**Maximum shift of a host atom and outward shift of the neighbours for a set of point defects in crystals that contain titanium**

This table summarizes calculated values of maximum shift of a host atom and outward shift of the neighbours for 17 point defects in crystals that contain titanium. Each value comes from SevenNet-0, as implemented in SevenNet.

| crystal | crystal structure | defect | max. shift of a host atom (Å) | mean outward shift of neighbours (Å) |
|---|---|---|---|---|
| ZrHfTiN3 | Imm2 | Ti-on-Hf antisite, cell of 30 atoms | 0.051 | −0.01 |
| Ti4CN3 | P4/mmm | N vacancy (site 2 of 2), cell of 31 atoms | 0.080 | 0.07 |
| HfTiMo2Si4 | Pm | Hf-on-Ti antisite, cell of 32 atoms | 0.092 | 0.07 |
| ZrTi3N4 | Pm-3m | Ti vacancy, cell of 31 atoms | 0.102 | 0.09 |
| TiCo6Mo | P-6m2 | Co vacancy (site 1 of 2), cell of 23 atoms | 0.114 | −0.02 |
| TiZn | CsCl type | Zn vacancy, cell of 31 atoms | 0.120 | −0.12 |
| TiPd3 | Cu3Au type | Ti-on-Pd antisite, cell of 32 atoms | 0.130 | 0.01 |
| SrTiO3 | I4/mcm | Ti vacancy, cell of 39 atoms | 0.165 | 0.09 |
| Sr2TiNbO6 | Fm-3m | O vacancy, cell of 29 atoms | 0.168 | 0.03 |
| Zr2HfTiO8 | P-42m | O vacancy (4-fold site), cell of 23 atoms | 0.189 | −0.03 |
| ZrHfTi2Si8 | Pm | Ti vacancy (site 2 of 2), cell of 23 atoms | 0.214 | −0.06 |
| HfTi2Se6 | – | Ti vacancy, sheet, cell of 35 atoms | 0.235 | −0.01 |
| Ti4Si5Ge3 | C2 | Ti-on-Ge antisite (site 3 of 3), cell of 36 atoms | 0.264 | 0.03 |
| TiAl3O6 | R3 | Ti vacancy, cell of 39 atoms | 0.282 | 0.10 |
| TiSn3O8 | C222 | O vacancy (site 2 of 3), cell of 35 atoms | 0.497 | 0.05 |
| TiO2 | P4_2/mnm | Ti vacancy, cell of 23 atoms | 0.550 | 0.21 |
| TiIr2WO8 | Immm | O vacancy (next to 1 Ir, 1 Ti and 1 W), cell of 23 atoms | 0.598 | −0.21 |

For these crystals, the outward shift of the neighbours and the maximum shift of a host atom appear to vary independently of one another. Of all entries, the O vacancy in TiIr2WO8 shows the largest maximum shift of a host atom and the Ti-on-Hf antisite in ZrHfTiN3 the smallest. Averaged over the 7 crystals that contain oxygen, the maximum shift of a host atom is 0.350 Å, while the remaining crystals average 0.140 Å.